Mean nearest-neighbour distance, static permittivity and birefringence in a set of crystals of space group I4_1/amd

For 9 crystals of space group I4_1/amd, the mean nearest-neighbour distance, static permittivity and birefringence were calculated with PBEsol using VASP, and the results are collected in the table below.

| crystal | mean nearest-neighbour distance (Å) | static relative permittivity | birefringence, extraordinary less ordinary index |
|---|---|---|---|
| LiAlO2 | 1.90 | 14.4 | 0.0114 |
| TiO2 | 1.93 | 48.6 | -0.1127 |
| YTaO4 | 1.92 | 12.3 | 0.1364 |
| ThSiO4 | 1.77 | 12.6 | 0.0583 |
| MgZnO2 | 2.10 | 15.9 | -0.0520 |
| HfTiO4 | 1.85 | 23.7 | 0.2046 |
| CrCdO4 | 1.75 | 11.9 | 0.0451 |
| LaPO4 | 1.70 | 10.3 | 0.1167 |
| LuVO4 | 1.79 | 11.9 | 0.1962 |

Crystals with a larger mean nearest-neighbour distance tend, on the whole, to have a higher static permittivity as well. YTaO4 and HfTiO4 illustrate an exception: the mean nearest-neighbour distance of YTaO4 (1.92 Å) is larger than that of HfTiO4 (1.85 Å), but the static permittivity of YTaO4 (12.3) is lower than that of HfTiO4 (23.7). In terms of mean nearest-neighbour distance, MgZnO2 (2.10 Å) and LaPO4 (1.70 Å) mark the two ends of the range. Although the mean nearest-neighbour distance of TiO2 (1.93 Å) is close to that of YTaO4 (1.92 Å), their static permittivities differ markedly: 48.6 against 12.3.